# The maximum atomic spin moment, maximum shift of a host atom, defect formation energy and outward shift of the neighbours of point defects in crystals that contain phosphorus from calculations

We use VASP with rev-vdW-DF2 to calculate the maximum atomic spin moment, maximum shift of a host atom, defect formation energy and outward shift of the neighbours of 8 point defects in crystals that contain phosphorus. The table shows the results.

\begin{tabular}{lrrrrrr}
\hline
crystal & crystal structure & defect & max. spin moment of an atom (μB) & max. shift of a host atom (Å) & defect formation energy (eV) & mean outward shift of neighbours (Å) \\
\hline
BP & P-6m2 & P vacancy (site 1 of 2), cell of 35 atoms & 0.1 & 0.05 & 6.55 & -0.1 \\
AlPSe4 & I222 & Se-on-P antisite, cell of 36 atoms & 0.1 & 0.37 & 1.94 & 0.2 \\
Ni2SbPS6 & P31m & Sb-on-Ni antisite, cell of 30 atoms & 0.5 & 0.38 & 0.92 & 0.3 \\
BPS4 & I222 & P vacancy, +2.4\% biaxial strain in the (001) plane, cell of 35 atoms & 0.1 & 0.46 & 2.72 & -0.4 \\
MnPS3 & C2/m & S-on-P antisite, cell of 30 atoms & 4.1 & 0.58 & 1.96 & 0.1 \\
NiPS3 & C2/m & S-on-Ni antisite, cell of 30 atoms & 1.1 & 0.58 & 2.73 & 0.2 \\
MnNiP2S6 & C2 & Mn-on-P antisite, cell of 30 atoms & 3.9 & 0.61 & -0.26 & 0.0 \\
NiPO3 & C2/m & O vacancy (site 2 of 2), cell of 29 atoms & 1.5 & 1.33 & 2.11 & 0.1 \\
\hline
\end{tabular}

Most crystals follow one pattern here: the larger the maximum atomic spin moment, the larger the maximum shift of a host atom. Compared with the O vacancy in NiPO3, the S-on-P antisite in MnPS3 goes against the trend. It has a larger maximum atomic spin moment, 4.1 μB instead of 1.5 μB, and still its maximum shift of a host atom of 0.58 Å is smaller than the 1.33 Å of the O vacancy in NiPO3. The defects are neutral, and their energies are for atoms exchanged with the pure elements.